These 8 crystals of space group Amm2 are listed with their lattice parameter a, lattice parameter b and band gap, which we calculated with PBEsol+D3 in GPAW 26.7.0. Unlike the other columns, the mean atomic mass is fixed by the formula rather than calculated.

| crystal | a (Å) | b (Å) | band gap (eV) | mean atomic mass (u) |
|---|---|---|---|---|
| AlB3N4 | 2.6786 | 5.403 | 3.0 | 14 |
| Al2Ga2AsP3 | 3.8965 | 7.787 | 1.2 | 45 |
| Al4Sb3As | 4.2465 | 8.499 | 0.5 | 69 |
| AlB3As4 | 3.5015 | 7.106 | 0.3 | 45 |
| AlB3P4 | 3.3284 | 6.773 | 0.2 | 23 |
| Ga4Sb3As | 4.2254 | 8.455 | 0.0 | 90 |
| AlB3Sb4 | 3.8101 | 7.746 | 0.0 | 68 |
| SiGe6Pb | 4.0781 | 8.190 | 0.0 | 84 |

The lattice parameter b spans from AlB3N4, at 5.403 Å, to Al4Sb3As, at 8.499 Å. Sorted by lattice parameter b, the crystals stand in exactly the same order as sorted by lattice parameter a. The mean lattice parameter b is 6.757 Å for the 4 crystals that contain boron and 8.233 Å for all the others.